## Computed density and lattice parameter a for crystals of space group Pa-3

The density and lattice parameter a of the 10 crystals of space group Pa-3 in the following table are calculated values, obtained with CHGNet 0.3.0 as implemented in the chgnet package. The mean atomic mass listed in the table is not a result of the calculations but follows directly from the chemical formula.

```json
[
  {"crystal": "VS2", "density (g/cm³)": 3.9, "a (Å)": 5.789, "mean atomic mass (u)": 38},
  {"crystal": "CoS2", "density (g/cm³)": 4.9, "a (Å)": 5.493, "mean atomic mass (u)": 41},
  {"crystal": "InN", "density (g/cm³)": 7.1, "a (Å)": 6.230, "mean atomic mass (u)": 64},
  {"crystal": "InP", "density (g/cm³)": 5.1, "a (Å)": 7.265, "mean atomic mass (u)": 73},
  {"crystal": "GeSe2", "density (g/cm³)": 5.5, "a (Å)": 6.540, "mean atomic mass (u)": 77},
  {"crystal": "PdSe2", "density (g/cm³)": 7.3, "a (Å)": 6.232, "mean atomic mass (u)": 88},
  {"crystal": "MgTe2", "density (g/cm³)": 5.1, "a (Å)": 7.127, "mean atomic mass (u)": 93},
  {"crystal": "InAs", "density (g/cm³)": 5.8, "a (Å)": 7.564, "mean atomic mass (u)": 95},
  {"crystal": "PdSb2", "density (g/cm³)": 8.2, "a (Å)": 6.568, "mean atomic mass (u)": 117},
  {"crystal": "ReTe2", "density (g/cm³)": 10.3, "a (Å)": 6.569, "mean atomic mass (u)": 147}
]
```

The density and the mean atomic mass tend to rise together: where the density is higher, the mean atomic mass is mostly higher too. This is not without exceptions. InN, whose density of 7.1 g/cm³ is higher than that of MgTe2 (5.1 g/cm³), has a mean atomic mass of 64 u, which is lower than the 93 u of MgTe2. The atoms of MgTe2 take up more room than those of InN, 30.170 Å³ per atom compared with 15.113 Å³, and this is why MgTe2 is the less dense crystal although its atoms are heavier. Density is simply mean atomic mass divided by volume per atom. The density is highest for ReTe2, at 10.3 g/cm³, and lowest for VS2, at 3.9 g/cm³. The density varies without a consistent direction in the series InN 7.1 g/cm³, InP 5.1 g/cm³, InAs 5.8 g/cm³.